Calculations with PBE, carried out in VASP, yielded the density and volume per atom of the 18 crystals that contain boron shown in the table. Unlike the other columns, the mean atomic mass is derived directly from the formula rather than calculated.

```
crystal            structure  density (g/cm³)  volume per atom (Å³)  mean atomic mass (u)
B4N3                   P-43m             3.02                   6.7                 12.18
B3C2                   Pm-3m             2.68                   7.0                 11.29
B3O                   I4/mmm             2.78                   7.2                 12.11
SiB5                   P-3m1             2.63                   8.7                 13.69
BO                      Fmm2             2.54                   8.8                 13.40
ReB6                    R-3m             6.71                   8.9                 35.87
MgB2             cubic Laves             2.84                   8.9                 15.31
BN                    P4_132             2.28                   9.1                 12.41
SiB2                  P6/mmm             3.03                   9.1                 16.57
Al2BN3                 P-4m2             3.25                   9.1                 17.80
AlFeB3      cubic perovskite             3.47                  11.0                 23.05
Ga2In3B3N8                P1             5.69                  11.5                 39.27
MnIrB3      cubic perovskite             6.86                  13.5                 55.92
Al2B3P5                   C2             2.68                  15.0                 24.13
Zr3B              Cu3Au type             6.59                  17.9                 71.12
InBAs2                 I-42d             5.62                  20.4                 68.87
Pr2B                P6_3/mmc             6.92                  23.4                 97.54
Zn2BF                  Fd-3m             2.81                  23.8                 40.14
```

- A higher mean atomic mass is in general accompanied by a larger volume per atom.
- An exception is formed by Zr3B and Zn2BF: Zr3B has the higher mean atomic mass (71.12 u against 40.14 u), yet its volume per atom is smaller (17.9 Å³ against 23.8 Å³).
- Values of volume per atom extend from 6.7 Å³, calculated for B4N3, up to 23.8 Å³, calculated for Zn2BF.